**Films with (100) faces that contain silver compared by work function and mean nearest-neighbour distance**

Here we look at 11 films with (100) faces that contain silver. For each one, the work function and mean nearest-neighbour distance were computed with PBE, using the unnamed plane-wave code, and the results are collected in the table.

```
crystal            crystal structure                     film  work function (eV)  mean nearest-neighbour distance (Å)
Ag3Sn(100)                      Pmmn                    4.9 Å                4.33                               2.9840
Ag3Sb(100)                      Pmmn                    9.8 Å                4.36                               2.9432
Cd2Ag15Pd3(100)                    –  10 Å, Cd at the surface                4.16                               2.8652
Mg2Ag15Pd3(100)                    –  10 Å, Mg at the surface                3.96                               2.8619
Ag3Pd(100)                    I4/mmm                    4.1 Å                4.64                               2.7819
LaAl3Ag(100)                    I4mm                    8.7 Å                3.94                               2.7562
Cu3Ag3Sb2(100)                     –   9 Å, Ag at the surface                4.34                               2.6932
AlCuAg(100)                     I4mm                    7.9 Å                4.10                               2.5816
Al5Cu5Ag3Pt2(100)                  –   8 Å, Pt at the surface                4.47                               2.5547
Al5Ni2Cu5Ag3(100)                  –   8 Å, Ni at the surface                4.35                               2.5303
GaCoAgO3(100)                 Pmn2_1                    4.0 Å                4.24                               1.9559
```

The largest work function belongs to Ag3Pd(100) (4.64 eV), the smallest to LaAl3Ag(100) (3.94 eV). If you look for a link between mean nearest-neighbour distance and work function here, you will not find a clear one.